# A comparison of densities of states near the Fermi level in crystals of three elements

In the following table, 10 crystals of three elements are compared by their densities of states near the Fermi level. These values come from calculations with PBE in FLEUR. For the relaxation of the crystal structures, LDA was used, a different method from the one behind these values. It should be said that the mean atomic mass is taken from the formula and not from the calculations.

\begin{tabular}{lrrr}
\hline
crystal & structure & mean atomic mass (u) & DOS within 0.2 eV of the Fermi level (states/eV per atom) \\
\hline
BaCuP & P6\_3/mmc & 77 & 0.200 \\
NiPtSi2 & Pmn2\_1 & 77 & 0.265 \\
Al3RhN & Pm-3m & 40 & 0.274 \\
Ni4SiGe3 & Pm & 60 & 0.283 \\
AuPdSn8 & C222 & 125 & 0.368 \\
CoWSi & P3\_112 & 90 & 0.758 \\
ZrInIr4 & F-43m & 162 & 0.758 \\
CoCuW & P3\_112 & 102 & 0.929 \\
CeInPt & P-62m & 150 & 1.323 \\
Ni3CuPt2 & P2/m & 105 & 1.520 \\
\hline
\end{tabular}

The density of states near the Fermi level ranges from 0.200 states/eV per atom for BaCuP up to 1.520 states/eV per atom for Ni3CuPt2. Crystals with a higher mean atomic mass mostly have a higher density of states near the Fermi level as well, although this is a tendency and not a strict rule. ZrInIr4 departs from this tendency: its mean atomic mass is higher than that of Ni3CuPt2 (162 u against 105 u), yet its density of states near the Fermi level is lower (0.758 states/eV per atom against 1.520 states/eV per atom). Another case that does not fit is the comparison of BaCuP with Al3RhN. Here BaCuP reaches a higher mean atomic mass of 77 u, compared with 40 u for Al3RhN, and yet its density of states near the Fermi level of 0.200 states/eV per atom is lower than the 0.274 states/eV per atom of Al3RhN. The 3 crystals that contain platinum have a mean density of states near the Fermi level of 1.036 states/eV per atom, while the others have a mean density of states near the Fermi level of 0.510 states/eV per atom.